This screening covers 9 crystals that contain erbium. For each crystal, the maximum atomic spin moment, formation energy and density were computed at the r2SCAN level using the unnamed code.

| crystal | max. spin moment of an atom (μB) | formation energy (eV/atom) | density (g/cm³) |
|---|---|---|---|
| ErVC2 (R-3m) | 2.973 | -0.511 | 8.712 |
| ErZrC2 (R-3m) | 2.997 | -0.737 | 8.310 |
| ErNbC2 (R-3m) | 2.944 | -0.554 | 9.235 |
| ErNbInC (P6_3mc) | 2.962 | -0.658 | 8.831 |
| ErYCu2 (Heusler) | 2.869 | -0.353 | 7.819 |
| ErTaC2 (R-3m) | 2.939 | -0.623 | 12.175 |
| KErH2 (P-3m1) | 2.852 | -0.288 | 4.326 |
| KErZnH6 (P3m1) | 2.835 | -0.274 | 4.959 |
| ErAl2 (cubic Laves) | 3.022 | -0.592 | 6.232 |

Of all crystals listed, KErZnH6 has the highest formation energy (-0.274 eV/atom). ErZrC2 has the lowest formation energy (-0.737 eV/atom). In this table, the formation energy mostly falls as the maximum atomic spin moment rises. A few crystals may depart from this. ErVC2 and ErTaC2 run against this trend. ErVC2 has the larger maximum atomic spin moment (2.973 μB against 2.939 μB). Yet its formation energy is higher, at -0.511 eV/atom against -0.623 eV/atom. Of the crystals listed, 5 contain carbon. These have a mean formation energy of -0.617 eV/atom, compared with -0.377 eV/atom for the remainder. For ErVC2 -0.511 eV/atom, ErNbC2 -0.554 eV/atom, ErTaC2 -0.623 eV/atom, the formation energy decreases monotonically. The only change along the series is one element descending its group.